### Computed bulk moduli of crystals that contain aluminium

Calculations with SevenNet-0+D3(BJ) in SevenNet gave the bulk moduli of 13 crystals that contain aluminium, which are listed in the table. No calculation was needed for the mean atomic mass, which followed from the formula.

```
crystal      structure  mean atomic mass (u)  bulk modulus (GPa)
Al3Tl3TeSe5         Cm                   101                28.9
Al2SnO4           Ama2                    34                60.1
Al2Ga2SbAs3         Cm                    67                61.6
Al4SnPbO8           Pm                    40                62.0
AlGa2As3          Imm2                    65                67.5
Al2InAs2P           Cm                    58                73.4
Al2AsP           P-4m2                    40                87.4
AlInCu2O4        P-3m1                    42               142.9
AlInO3              R3                    38               178.7
CdAl2O4         spinel                    33               183.2
AlGa2InO6           R3                    38               192.7
Sc6AlN7           Immm                    28               218.0
Sc4AlN5           R-3m                    28               238.8
```

At the two ends of the range of bulk modulus stood Sc4AlN5 with 238.8 GPa and Al3Tl3TeSe5 with 28.9 GPa. A higher mean atomic mass tended to go with a lower bulk modulus in this table.

Not every pair followed it. AlInCu2O4 had a higher mean atomic mass than Al2SnO4 (42 u against 34 u), but a bulk modulus of 142.9 GPa, which was higher than the 60.1 GPa of Al2SnO4. The 4 crystals that contain arsenic had a mean bulk modulus of 72.5 GPa, the others one of 145.0 GPa.